Crystals that contain carbon: computed effective hole mass, band gap and volume per atom

This table holds 14 crystals that contain carbon. Its columns give the effective hole mass, band gap and volume per atom. All values came from r2SCAN+D3(BJ) calculations in the unnamed code.

| crystal | structure | hole mass (mₑ) | band gap (eV) | volume per atom (Å³) |
|---|---|---|---|---|
| H4CN2O | Pnma | 2.872 | 5.812 | 7.90 |
| H4CN2O | P2_12_12 | 3.629 | 6.006 | 8.06 |
| H4CN2O | P-42_1m | 4.781 | 5.630 | 8.75 |
| H2C7O6 | P-1 | 1.789 | 2.092 | 10.21 |
| TeH8C13 | P2/c | 2.226 | 2.263 | 11.40 |
| H8Se3C16 | P2_12_12_1 | 3.816 | 2.720 | 11.70 |
| PH2C8SF3 | P-1 | 2.483 | 1.586 | 12.29 |
| H4CSN2 | P-42_1m | 2.242 | 4.008 | 12.30 |
| PH2SeC8F3 | P-1 | 2.341 | 1.511 | 12.67 |
| H3Se2C4NO | P-1 | 0.510 | 0.843 | 13.06 |
| GeSiC2 | P-6m2 | 0.540 | 1.803 | 15.02 |
| Au2C2SN2O | Pm | 0.922 | 1.903 | 17.58 |
| TaBiC2 | P6_3mc | 0.472 | 0.987 | 19.09 |
| C5Br4 | P2_1/c | 1.791 | 2.080 | 21.36 |

A larger band gap generally went with a larger effective hole mass. This was a tendency, not a strict rule. Compare H2C7O6 with PH2C8SF3. The band gap of H2C7O6 was 2.092 eV, that of PH2C8SF3 was 1.586 eV. The effective hole mass came to 1.789 mₑ and 2.483 mₑ. So the effective hole mass of H2C7O6 was smaller, against the tendency. The effective hole mass was largest for H4CN2O (P-42_1m) (4.781 mₑ) and smallest for TaBiC2 (0.472 mₑ).